Computed surface energy and ionisation energy for films that contain phosphorus

The following table holds 16 films that contain phosphorus together with their surface energy and ionisation energy, all calculated by me with r2SCAN in VASP.

| crystal | crystal structure | film | surface energy (J/m²) | ionisation energy (eV) |
|---|---|---|---|---|
| B3AsP2(11-20) | P3m1 | 6.5 Å | 1.833 | 5.8 |
| Al3AsPN(010) | Imm2 | 5.5 Å | 1.024 | 4.8 |
| Al2PN(100) | P-4m2 | 16.0 Å | 0.951 | 5.0 |
| AlGaAsP(11-20) | P3m1 | 5.9 Å | 0.830 | 5.7 |
| Ga3As2P(100) | I-4m2 | 6.0 Å | 0.824 | 5.3 |
| GaP(11-20) | wurtzite | 7.7 Å | 0.800 | 5.8 |
| Ca2PI(11-20) | R-3m | 12.9 Å | 0.781 | 4.0 |
| Al5SbAs3P(11-20) | R3m | 8.1 Å | 0.755 | 5.4 |
| HgP4(010) | P2_1/c | 15.6 Å | 0.736 | 5.1 |
| AlInP2(100) | Pmn2_1 | 4.0 Å | 0.652 | 6.0 |
| AlGa2In2P5(11-20) | R3m | 4.0 Å | 0.630 | 5.9 |
| In3SbAsP(100) | Imm2 | 6.5 Å | 0.578 | 4.9 |
| GaBP2(11-20) | R3m | 3.5 Å | 0.551 | 5.9 |
| In4AsP3(010) | Cm | 4.2 Å | 0.519 | 5.7 |
| In5Sb2AsP2(11-20) | R3m | 4.4 Å | 0.404 | 5.3 |
| In3AsPN(11-20) | P3m1 | 4.0 Å | 0.402 | 5.6 |

In this table I find no clear relation between the ionisation energy and the surface energy. Averaged over the 6 crystals that contain indium, the surface energy is 0.531 J/m². The remaining crystals average 0.908 J/m².